Results for films with (11-20) faces: band gap, electron affinity and ionisation energy

The table lists the band gap, electron affinity and ionisation energy of 10 films with (11-20) faces, which I calculated with r2SCAN in the unnamed code.

```
crystal,crystal structure,film,band gap (eV),electron affinity (eV),ionisation energy (eV)
ZnAlInO4(11-20),R3m,6.6 Å,2.4,4.079,6.4
InN(11-20),wurtzite,10.7 Å,0.5,4.898,5.4
SiGe(11-20),P3m1,"4.0 Å, H-capped",2.4,2.727,5.1
GaInSb2(11-20),P3m1,6.8 Å,0.7,4.391,5.1
ZnTe(11-20),P6_422,11.4 Å,0.8,4.277,5.0
Si3Sn(11-20),R3m,"8.1 Å, H-capped",1.4,3.428,4.8
SrMg2As2(11-20),P-3m1,4.4 Å,1.8,2.655,4.4
CsCd4As3(11-20),R-3m,9.0 Å,0.6,3.488,4.1
BaMg2As2(11-20),P-3m1,6.7 Å,1.0,2.901,3.9
Li5NCl2(11-20),R-3m,7.2 Å,2.0,1.545,3.6
```

- At the top of the range in electron affinity is InN(11-20) with 4.898 eV, at the bottom Li5NCl2(11-20) with 1.545 eV.
- In general, where the ionisation energy is higher, the electron affinity tends to be larger too.
- One exception is SiGe(11-20): its ionisation energy is higher than that of CsCd4As3(11-20) (5.1 eV against 4.1 eV), yet its electron affinity is smaller (2.727 eV against 3.488 eV).
- SiGe(11-20) and ZnTe(11-20) have nearly the same ionisation energy (5.1 eV and 5.0 eV) but clearly different electron affinities (2.727 eV and 4.277 eV).